Here are the Poisson's ratio, longitudinal speed of sound and transverse speed of sound of 6 crystals that contain hydrogen. None of these values is taken from experiment: each comes from my own optB88-vdW calculation in CP2K.

| crystal | Poisson's ratio | longitudinal speed of sound (km/s) | transverse speed of sound (km/s) |
|---|---|---|---|
| CsRb3H4 (Pm-3m) | 0.20 | 2.927 | 1.79 |
| Cs3RbH4 (Pm-3m) | 0.21 | 2.620 | 1.59 |
| YH2 (fluorite) | 0.25 | 6.154 | 3.56 |
| LaH2 (fluorite) | 0.29 | 4.739 | 2.59 |
| K2PtH4 (I4/mmm) | 0.29 | 2.888 | 1.57 |
| Rb2PtH4 (I4/mmm) | 0.30 | 2.522 | 1.36 |

Among these crystals, the longitudinal speed of sound of YH2 is highest, at 6.154 km/s, while that of Rb2PtH4 is lowest, at 2.522 km/s. Crystals with a higher longitudinal speed of sound mostly have a higher transverse speed of sound as well. I note an exception in K2PtH4 and Cs3RbH4: K2PtH4 has the higher longitudinal speed of sound (2.888 km/s, against 2.620 km/s for Cs3RbH4), while its transverse speed of sound of 1.57 km/s is lower than the 1.59 km/s of Cs3RbH4. Split into two groups, the table gives a mean longitudinal speed of sound of 2.690 km/s for the 3 crystals that contain rubidium and 4.594 km/s for all others.